### Record of net spin moment per atom and volume per atom for crystals that contain lutetium

For 8 crystals that contain lutetium, the net spin moment per atom and volume per atom were calculated with PBE using VASP. The results are tabulated below. The mean atomic mass was added from the formula and did not come from the calculations.

```
crystal,net moment per atom (μB),volume per atom (Å³),mean atomic mass (u)
GdLuIn2 (Heusler),1.81,26.5,140.5
LuFe4C4 (P4_2/n),0.00,9.5,49.6
LuMn4P12 (Im-3),0.28,14.5,45.1
LuFeB4 (Pbam),0.00,9.1,45.7
Lu2Cr12As7 (Pm),0.06,15.0,71.3
Lu3Co3Bi4 (I-43d),0.20,22.3,153.8
LuFeB3P (Pbam),0.00,10.5,49.0
LuY2Fe3Ge6 (Cmmm),0.37,17.2,79.7
```

The table showed a tendency for the volume per atom to be larger in crystals whose net spin moment per atom was larger. Against this tendency, the volume per atom of LuMn4P12 (14.5 Å³) was smaller than that of Lu2Cr12As7 (15.0 Å³), even though LuMn4P12 had the larger net spin moment per atom (0.28 μB against 0.06 μB). With PBE, calculated volumes usually came out a little large and the densities correspondingly a little low.